# Point defects in crystals that contain oxygen: computed maximum atomic spin moment, distance to the site's neighbours and density of states near the Fermi level

Here are the calculated maximum atomic spin moment, distance to the site's neighbours and density of states near the Fermi level for 6 point defects in crystals that contain oxygen, obtained with PBEsol in VASP.

| crystal | crystal structure | defect | max. spin moment of an atom (μB) | mean distance to neighbours (Å) | DOS within 0.4 eV of the Fermi level (states/eV per atom) |
|---|---|---|---|---|---|
| TiVO4 | P-42_1m | Ta-doped, cell of 24 atoms | 1.2 | 1.98 | 0.350 |
| LiVO2 | P4/mmm | Pd-doped, cell of 32 atoms | 1.5 | 2.15 | 0.570 |
| HfTiV2O8 | Pm | 6.25% Cl | 1.5 | 2.34 | 0.275 |
| CrO2 | rutile | 12.5% Fe | 2.0 | 1.88 | 0.477 |
| LaFe2BiO6 | R3 | 25% Ti | 3.6 | 1.96 | 0.352 |
| FeCO3 | R-3c | 12.5% B | 3.7 | 1.38 | 0.626 |

The maximum atomic spin moment ranges from 1.2 μB for Ta-doped TiVO4 to 3.7 μB for FeCO3 with 12.5% B. The distance to the site's neighbours and the maximum atomic spin moment mostly run opposite: where the distance to the site's neighbours is larger, the maximum atomic spin moment tends to be smaller. Compare HfTiV2O8 with 6.25% Cl with Ta-doped TiVO4: distance to the site's neighbours 2.34 Å against 1.98 Å, maximum atomic spin moment 1.5 μB against 1.2 μB. The distance to the site's neighbours of HfTiV2O8 with 6.25% Cl is larger, and still its maximum atomic spin moment is larger. The mean maximum atomic spin moment is 1.4 μB for the 3 crystals that contain vanadium and 3.1 μB for the remainder.